### Computed surface energy, mean nearest-neighbour distance and maximum atomic spin moment for films with (100) faces

Calculations with PBE in VASP 6.6.1 yield the surface energy, mean nearest-neighbour distance and maximum atomic spin moment of the 8 films with (100) faces in the table.

| crystal | crystal structure | film | surface energy (J/m²) | mean nearest-neighbour distance (Å) | max. spin moment of an atom (μB) |
|---|---|---|---|---|---|
| LiNiO2(100) | C2/m | 4.8 Å | 0.6 | 1.8465 | 0.6 |
| NbVO4(100) | Imm2 | 8.0 Å | 0.5 | 1.8538 | 1.7 |
| NbCr3C4(100) | C2/m | 14.4 Å | 2.4 | 1.9719 | 1.9 |
| Fe2SiGe(100) | P2_1 | 13.7 Å | 1.6 | 2.3455 | 2.0 |
| Mn2SiGe(100) | P2_1 | 9.3 Å | 1.5 | 2.3721 | 2.9 |
| CoCu(100) | C2/m | 14.4 Å | 1.6 | 2.4216 | 1.7 |
| Ni3Cu(100) | I4/mmm | 5.3 Å | 2.1 | 2.4660 | 0.7 |
| TiBrCl(100) | P4/nmm | 4.6 Å | 0.1 | 2.5721 | 1.7 |

In the table, the largest maximum atomic spin moment belongs to Mn2SiGe(100) (2.9 μB) and the smallest maximum atomic spin moment to LiNiO2(100) (0.6 μB). The surface energy does not follow the maximum atomic spin moment in any clear way here.